We calculated the band gap and effective electron mass of 6 crystals of space group Imm2 with revTPSS, using VASP 6.6.1, and collected the results in the table below. For the structures, we relied on a prior relaxation with PBEsol. The mean atomic mass column is derived from the formula alone and is not part of the computed results.

| crystal | mean atomic mass (u) | band gap (eV) | electron mass (mₑ) |
|---|---|---|---|
| TaNbN2 | 75 | 0.40 | 0.45 |
| Ga2InAsP2 | 65 | 0.90 | 0.07 |
| AlIn2As3 | 80 | 0.55 | 0.04 |
| P3N5 | 20 | 2.77 | 0.80 |
| AlIn2Sb3 | 104 | 0.47 | 0.03 |
| AlIn2P3 | 58 | 1.52 | 0.12 |

The largest band gap in the table belongs to P3N5 (2.77 eV), and the smallest to TaNbN2 (0.40 eV). Broadly speaking, the crystals whose mean atomic mass is higher are the ones whose band gap is smaller. One exception is AlIn2As3 compared with TaNbN2: AlIn2As3 has the higher mean atomic mass of the two (80 u against 75 u), yet its band gap is larger (0.55 eV against 0.40 eV). The 3 crystals that contain phosphorus have a mean band gap of 1.73 eV, compared with 0.47 eV for the others. For the series AlIn2P3 1.52 eV, AlIn2As3 0.55 eV, AlIn2Sb3 0.47 eV, replacing the element with the next one down the group lowers the band gap every time.